Below are the minimum optical phonon frequency, Debye temperature and elastic constant C12 of 7 crystals of space group R3m. All values were calculated with PET-OMAD-S using UPET.

| crystal | min. optical phonon at Γ (cm⁻¹) | elastic Debye temperature (K) | C12 (GPa) |
|---|---|---|---|
| In4SbP3 | 25.4 | 232.1 | 39.78 |
| Hf3CN | 86.7 | 381.8 | 82.70 |
| Al2In2SbAs3 | 35.9 | 265.1 | 34.48 |
| Al2In3Sb3As2 | 27.7 | 228.3 | 32.92 |
| Al5As2P3 | 54.0 | 438.5 | 51.59 |
| LaZnGaPt | 94.6 | 180.6 | 104.11 |
| AuSbTeSe | 84.3 | 183.1 | 61.92 |

With 438.5 K, Al5As2P3 has the highest Debye temperature listed, while LaZnGaPt has the lowest at 180.6 K. Across the table, knowing the Debye temperature of a crystal says little about its elastic constant C12.

It remains open from these calculations whether each crystal can be made. Several of them exist only on paper.